## Computed surface energy and mean nearest-neighbour distance for films with (11-20) faces that contain nitrogen

For 11 films with (11-20) faces that contain nitrogen, the table gives the surface energy and mean nearest-neighbour distance, all calculated in UPET at the PET-MAD-S 1.6 level.

```
crystal           crystal structure    film  surface energy (J/m²)  mean nearest-neighbour distance (Å)
HfTaNb2N4(11-20)               P3m1   6.0 Å                   2.69                                 2.10
ZnGeN2(11-20)                   R3m   9.6 Å                   1.34                                 1.84
Ga2PN(11-20)                   P3m1   3.5 Å                   0.36                                 1.94
NbW2CN2(11-20)                P-6m2   5.8 Å                   3.04                                 2.08
In5As4N(11-20)                  R3m   4.2 Å                   0.37                                 2.44
In2PN(11-20)                   P3m1   7.6 Å                   0.52                                 2.20
AlGaPN(11-20)                   R3m  10.3 Å                   0.42                                 1.94
AlGaB2N4(11-20)                P3m1   7.2 Å                   0.88                                 1.60
NbMoN2(11-20)                 P-6m2   5.8 Å                   2.61                                 2.09
NbN(11-20)                  WC type   7.4 Å                   3.31                                 2.15
Ga3As2N(11-20)                 P3m1   5.6 Å                   0.47                                 2.17
```

There is no clear connection between the surface energy and the mean nearest-neighbour distance for these crystals. At 3.31 J/m², the surface energy of NbN(11-20) is the highest surface energy here. The lowest surface energy is that of Ga2PN(11-20), at 0.36 J/m².